The table below lists the elastic constant C12, elastic constant C11, Debye temperature and Poisson's ratio of 10 crystals of three elements, calculated with PET-OMAD-S in UPET.

```
crystal                C12 (GPa)  C11 (GPa)  elastic Debye temperature (K)  Poisson's ratio
LiPF6 (R-3)                 −1.0      34.52                          358.9            0.140
Ti3SiS8 (R-3m)              27.5      95.68                          390.6            0.249
MgZnTe2 (R3m)               29.0      64.13                          194.4            0.330
LiCdAs (half-Heusler)       32.5      78.59                          278.4            0.256
AlInS3 (R32)                73.4     146.76                          368.5            0.322
TiNiSi (half-Heusler)       92.5     277.55                          582.7            0.242
MgGeN2 (R-3m)              115.7     459.73                          819.4            0.186
HfTaC (R3m)                118.1     292.28                          227.2            0.394
TaAl2Ru (I4/mmm)           204.0     232.45                          336.2            0.352
RuWMo2 (Heusler)           245.3     346.72                          336.4            0.368
```

The highest elastic constant C12 in the table belongs to RuWMo2, at 245.3 GPa. The lowest belongs to LiPF6, at −1.0 GPa. Crystals with a higher elastic constant C11 tend to have a higher elastic constant C12 as well. The tendency does not hold for MgGeN2 and TaAl2Ru. Although the elastic constant C11 of MgGeN2 is higher (459.73 GPa, compared with 232.45 GPa), its elastic constant C12 of 115.7 GPa is lower than the 204.0 GPa of TaAl2Ru.